### Point defects in crystals that contain tellurium: distance to the site's neighbours and change in volume per atom

Table entries give the distance to the site's neighbours and change in volume per atom for 10 point defects in crystals that contain tellurium. These values come from PBEsol calculations carried out in VASP 6.6.1.

```
crystal	crystal structure	defect	mean distance to neighbours (Å)	change in volume (%)
MgHg2Te2S	P3m1	V-doped, cell of 24 atoms	2.2115	-0.140
Li3Fe3TeO8	R-3m	12.5% P	2.3241	7.359
ZnCu2GeTe4	I-4	25% Co, +0.8% biaxial strain in the (001) plane	2.4608	-0.466
Al7Te10	R32	Si-doped, cell of 34 atoms	2.6602	-0.763
CdTe	zinc blende	6.25% Nb	2.7307	0.238
MgCdTe2	P-4m2	Ag-doped, cell of 32 atoms	2.7335	-0.644
HgZnTe2	R3m	12.5% In	2.8189	0.853
SnTe	Immm	Pb-doped, −2% biaxial strain in the (110) plane, cell of 32 atoms	3.1536	0.267
Pb2TeSe	R-3m	Tl-doped, cell of 28 atoms	3.1646	-0.347
Bi4TeSe	P-3m1	16.7% Br	3.3761	1.000
```

There is no discernible relation between the distance to the site's neighbours and the change in volume per atom in these data.